Using MACE 0.3.16 with MACE-MPA-0, we obtained the maximum zone-centre phonon frequency without LO shift and mean nearest-neighbour distance of 9 crystals of space group P4/mmm, listed below.

| crystal | max. phonon at Γ, no LO shift (cm⁻¹) | mean nearest-neighbour distance (Å) |
|---|---|---|
| TiAlPt2 | 294.1 | 2.667 |
| Sr2Ir2O5 | 757.0 | 2.155 |
| Fe2Co2NiPd | 226.0 | 2.459 |
| ZrTaCN | 515.9 | 2.271 |
| CuSn3O4 | 494.1 | 2.131 |
| LaTiTeO2 | 319.1 | 2.389 |
| NaSrGa6 | 220.0 | 3.025 |
| ScTaSn2O6 | 725.6 | 2.153 |
| AlGa | 217.8 | 2.884 |

The mean nearest-neighbour distance ranges from 2.131 Å for CuSn3O4 to 3.025 Å for NaSrGa6. Crystals with a higher maximum zone-centre phonon frequency without LO shift tend to have a smaller mean nearest-neighbour distance. The trend does not hold for Sr2Ir2O5 and CuSn3O4. Although Sr2Ir2O5 has the higher maximum zone-centre phonon frequency without LO shift (757.0 cm⁻¹ versus 494.1 cm⁻¹), its mean nearest-neighbour distance of 2.155 Å is larger than the 2.131 Å of CuSn3O4.